We calculated the formation energy and net spin moment per atom of 14 crystals of space group Cmmm with PBEsol, using VASP, and collected the results in the table below. The mean atomic mass in the table was obtained directly from the formula and not from the calculations.

| crystal | formation energy (eV/atom) | mean atomic mass (u) | net moment per atom (μB) |
|---|---|---|---|
| EuAg4Au | −0.24 | 130.07 | 1.183 |
| Fe2CoSn3 | −0.08 | 87.79 | 0.433 |
| Fe6Ni3Ir2Ru | 0.10 | 83.05 | 1.432 |
| FeCuBr4 | −0.49 | 73.17 | 0.708 |
| LaCo3Ni2 | −0.08 | 72.18 | 0.784 |
| YCo3Ni2 | −0.15 | 63.85 | 0.804 |
| Mn2FeNi9 | −0.09 | 57.83 | 1.192 |
| SrYCoO4 | −2.52 | 42.78 | 0.036 |
| MnAl4Co2Ni | −0.53 | 42.43 | 0.105 |
| VCdO3 | −1.59 | 42.27 | 0.199 |
| V3RuO8 | −2.15 | 31.82 | 0.045 |
| VCr2O6 | −2.17 | 27.88 | 0.555 |
| Sc3AlFe2O9 | −2.31 | 27.84 | 0.155 |
| TiCrO4 | −2.53 | 27.31 | 0.333 |

The data showed a general tendency for the net spin moment per atom to be larger where the formation energy was higher. One deviation concerned V3RuO8 and TiCrO4. Although V3RuO8 had the higher formation energy, with −2.15 eV/atom against −2.53 eV/atom, its net spin moment per atom (0.045 μB) was smaller than that of TiCrO4 (0.333 μB).

The mean net spin moment per atom was 0.221 μB among the 6 crystals that contain oxygen and 0.830 μB among the others. The calculations placed Fe6Ni3Ir2Ru at the top of the range in net spin moment per atom, with 1.432 μB, and SrYCoO4 at the bottom, with 0.036 μB.